### Tin-doped crystals: change in volume per atom and distance to the site's neighbours

Listed here are 11 tin-doped crystals together with their change in volume per atom and distance to the site's neighbours, each calculated with PBEsol in VASP.

| crystal | crystal structure | defect | change in volume (%) | mean distance to neighbours (Å) |
|---|---|---|---|---|
| Al2In4SbAs5 | Cm | Sn-doped, cell of 24 atoms | 2.556 | 2.71 |
| FeAs2 | Pnnm | Sn-doped, cell of 24 atoms | 2.159 | 2.54 |
| AlInP2 | P-4m2 | Sn-doped, cell of 32 atoms | 2.021 | 2.59 |
| HfTiN2 | Pmmn | Sn-doped, cell of 32 atoms | 1.979 | 2.19 |
| Al2Ru | P4/mmm | Sn-doped, cell of 24 atoms | 1.693 | 2.83 |
| AlAs | wurtzite | Sn-doped, cell of 36 atoms | 1.512 | 2.66 |
| AlIn5As4P2 | Pmm2 | Sn-doped, cell of 24 atoms | 1.268 | 2.64 |
| GaInS3 | R32 | Sn-doped, cell of 30 atoms | 0.862 | 2.63 |
| AlIn2SbAs2 | P3m1 | Sn-doped, −1.6% biaxial strain in the (0001) plane, cell of 24 atoms | 0.683 | 2.74 |
| InBSbN | P3m1 | Sn-doped, −1.2% biaxial strain in the (0001) plane, cell of 36 atoms | 0.277 | 2.30 |
| BiVO4 | I4_1/a | Sn-doped, cell of 24 atoms | −2.708 | 2.35 |

No clear relation between the distance to the site's neighbours and the change in volume per atom is apparent in this table. The largest distance to the site's neighbours in the table belongs to Sn-doped Al2Ru, at 2.83 Å. The smallest belongs to Sn-doped HfTiN2, at 2.19 Å. For the 6 entries that contain aluminium, the distance to the site's neighbours averages 2.70 Å. The remaining entries average 2.40 Å.